**The net spin moment per atom and degree of spin polarisation near the Fermi level of crystals of space group R-3m**

Using Quantum ESPRESSO, the net spin moment per atom and degree of spin polarisation near the Fermi level of 15 crystals of space group R-3m were calculated with LDA. The results are set out in the table below. The geometries were not relaxed with the method used here but beforehand with PBEsol.

\begin{tabular}{lrr}
\hline
crystal & net moment per atom (μB) & degree of spin polarisation (\%) \\
\hline
CoNi2Pt & 0.84 & 71 \\
FeNi2Pt & 1.04 & 62 \\
Al3Co & 0.10 & 16 \\
CoIr & 0.73 & 6 \\
Fe6Si & 1.65 & 42 \\
CoCu3 & 0.37 & 53 \\
CoCu & 0.77 & 66 \\
MnFe3 & 1.75 & 46 \\
Co2Ni2Pd & 1.01 & 73 \\
CoNi & 1.14 & 71 \\
Fe2NiPt & 1.58 & 57 \\
Ni3Pd & 0.58 & 77 \\
MnNi2Pt & 0.62 & 11 \\
FeCo & 1.83 & 7 \\
AlCo & 0.25 & 12 \\
\hline
\end{tabular}

The degree of spin polarisation near the Fermi level ranges from 6 % for CoIr to 77 % for Ni3Pd. Knowing the net spin moment per atom of a crystal in this table tells us little about its degree of spin polarisation near the Fermi level. Dividing the table into the 7 crystals that contain nickel and those that do not gives mean degree of spin polarisation near the Fermi level values of 60 % and 31 % respectively.